**Calculated density, bulk modulus and shear modulus for crystals of space group Imm2**

Below are calculated values of the density, bulk modulus and shear modulus for 9 crystals of space group Imm2, obtained with PBEsol in the unnamed code. The mean atomic mass is not a result of the calculations but follows directly from the formula.

| crystal | density (g/cm³) | bulk modulus (GPa) | shear modulus (GPa) | mean atomic mass (u) |
|---|---|---|---|---|
| Sr2Ca2Bi2O | 5.72 | 39.33 | 26 | 98.5 |
| Ga3SbAs2 | 5.43 | 61.80 | 38 | 80.1 |
| Ga5SbAs4 | 5.38 | 64.38 | 40 | 77.0 |
| In5AsP3N | 5.33 | 72.52 | 31 | 75.6 |
| Ga2InN3 | 6.50 | 167.85 | 84 | 49.4 |
| W4SiGe7 | 11.96 | 196.12 | 153 | 106.0 |
| Sc3GaInN5 | 5.82 | 205.12 | 117 | 38.9 |
| W4Si3Ge5 | 11.43 | 205.71 | 167 | 98.6 |
| TaNbP2 | 8.99 | 210.90 | 120 | 84.0 |

At one end of the range sits W4SiGe7, whose density is 11.96 g/cm³, and at the other end sits In5AsP3N, with 5.33 g/cm³. There is a general tendency for the shear modulus to be higher where the density is higher. Sr2Ca2Bi2O and Ga5SbAs4 go against this tendency: with a density of 5.72 g/cm³, Sr2Ca2Bi2O exceeds Ga5SbAs4 (5.38 g/cm³) in this respect, yet its shear modulus, 26 GPa, is lower than that of Ga5SbAs4, 40 GPa. Taken as a group, the 3 crystals that contain arsenic average 5.38 g/cm³ in density, against 8.40 g/cm³ for all other entries.